This table summarizes density of states near the Fermi level, defect formation energy and outward shift of the neighbours of 12 point defects in crystals that contain boron, as computed at the PBEsol level with GPAW 26.7.0.

\begin{tabular}{lrrrrr}
\hline
crystal & crystal structure & defect & DOS within 0.4 eV of the Fermi level (states/eV per atom) & defect formation energy (eV) & mean outward shift of neighbours (Å) \\
\hline
InB2AsP2 & I-4m2 & B-on-P antisite, cell of 30 atoms & 0.11 & 0.691 & -0.139 \\
Nb4BP2C & P-3m1 & C-on-P antisite, cell of 32 atoms & 0.26 & 2.525 & -0.117 \\
WB & Cmcm & W vacancy, cell of 27 atoms & 0.36 & 1.472 & -0.065 \\
BAsC2 & Pmm2 & C-on-B antisite, +1\% biaxial strain in the (100) plane, cell of 32 atoms & 0.08 & 2.610 & -0.063 \\
NaPt3B & P6/mmm & Na vacancy (14-fold site), cell of 29 atoms & 0.30 & 1.618 & -0.049 \\
W2B & I4/mcm & W vacancy, cell of 23 atoms & 0.49 & 2.851 & -0.044 \\
BaIr2B2 & I4/mmm & Ba vacancy, cell of 24 atoms & 0.30 & 3.036 & -0.010 \\
MgScB4 & Pmmm & Mg vacancy, cell of 23 atoms & 0.21 & 2.947 & 0.005 \\
WMoB4 & P-3m1 & B vacancy (site 3 of 4), cell of 47 atoms & 0.31 & 2.830 & 0.006 \\
YB2C2 & P4/mbm & B vacancy, cell of 39 atoms & 0.15 & 3.068 & 0.088 \\
MgAlB4 & Immm & B vacancy, cell of 23 atoms & 0.16 & 2.513 & 0.122 \\
RhB & NiAs type & Rh-on-B antisite, cell of 32 atoms & 0.34 & 5.095 & 0.184 \\
\hline
\end{tabular}

We find the lowest defect formation energy for the B-on-P antisite in InB2AsP2, 0.691 eV, and the highest for the Rh-on-B antisite in RhB, 5.095 eV. Where the defect formation energy is higher, the outward shift of the neighbours is usually larger too. An exception is the W vacancy in W2B, whose defect formation energy of 2.851 eV exceeds that of the B vacancy in MgAlB4 (2.513 eV), yet whose outward shift of the neighbours (−0.044 Å) is smaller than that of the B vacancy in MgAlB4 (0.122 Å). Nearly the same defect formation energy (2.525 eV, 2.513 eV) does not imply similar outward shift of the neighbours, as the C-on-P antisite in Nb4BP2C (−0.117 Å) and the B vacancy in MgAlB4 (0.122 Å) show.